# Crystals of space group I-42m compared by band gap, mean nearest-neighbour distance and formation energy

The rows hold 10 crystals of space group I-42m. Their band gap, mean nearest-neighbour distance and formation energy are calculated values, obtained with LDA in SIESTA.

\begin{tabular}{lrrr}
\hline
crystal & band gap (eV) & mean nearest-neighbour distance (Å) & formation energy (eV/atom) \\
\hline
LiZr4CuSb6 & 0.0 & 2.8490 & -0.537 \\
AlAgHg2Te4 & 0.2 & 2.6833 & -0.194 \\
Cs2RbTaSe8 & 0.5 & 2.6731 & -0.773 \\
In4GeP2Te & 0.0 & 2.6000 & -0.132 \\
CdCu2GeTe4 & 0.0 & 2.5834 & -0.011 \\
Cs2RbTaS8 & 0.7 & 2.4103 & -1.064 \\
Pd4Se3O & 0.0 & 2.2061 & -0.240 \\
SrCaZr2O6 & 3.7 & 2.1525 & -3.779 \\
Pd4SeO3 & 0.0 & 2.0769 & -0.500 \\
Cs2RbTaO8 & 3.2 & 1.8594 & -1.849 \\
\hline
\end{tabular}

Down one group of the periodic table: Cs2RbTaO8 3.2 eV, Cs2RbTaS8 0.7 eV, Cs2RbTaSe8 0.5 eV. The band gap falls at each step. Band gap and formation energy run in opposite directions, as a rule. A larger band gap mostly comes with a lower formation energy. AlAgHg2Te4 breaks the tendency. With 0.2 eV, its band gap is larger than the 0.0 eV of LiZr4CuSb6. Its formation energy of −0.194 eV/atom is higher than the −0.537 eV/atom of LiZr4CuSb6. The mean band gap is 1.7 eV for the 4 crystals that contain oxygen, and 0.2 eV for the rest.